### Results for single layers: minimum direct gap, ionisation energy and electron affinity

We report the minimum direct gap, ionisation energy and electron affinity of 10 single layers. All values were computed with LAK in VASP.

```
crystal   minimum direct gap (eV)  ionisation energy (eV)  electron affinity (eV)
HfS2                        2.713                     7.0                     4.9
BSb                         0.294                     4.4                     4.1
PbBi2Te4                    1.488                     5.6                     4.3
SrBiO2F                     1.913                     4.8                     2.9
BiI3                        3.068                     6.8                     3.9
HfSe2                       2.048                     6.1                     4.8
SrBiTe2F                    0.833                     5.4                     4.6
SrBiSe2F                    1.185                     5.5                     4.3
SrBiS2F                     1.399                     5.4                     4.0
Zr2SeS3                     1.531                     6.6                     5.2
```

The minimum direct gap spans from 0.294 eV for BSb to 3.068 eV for BiI3. We observe a positive trend between the minimum direct gap and the ionisation energy. Exceptions may occur. The trend does not hold for SrBiO2F and SrBiSe2F. SrBiO2F has a minimum direct gap of 1.913 eV, which is larger than the 1.185 eV of SrBiSe2F. Its ionisation energy of 4.8 eV is still lower than the 5.5 eV of SrBiSe2F.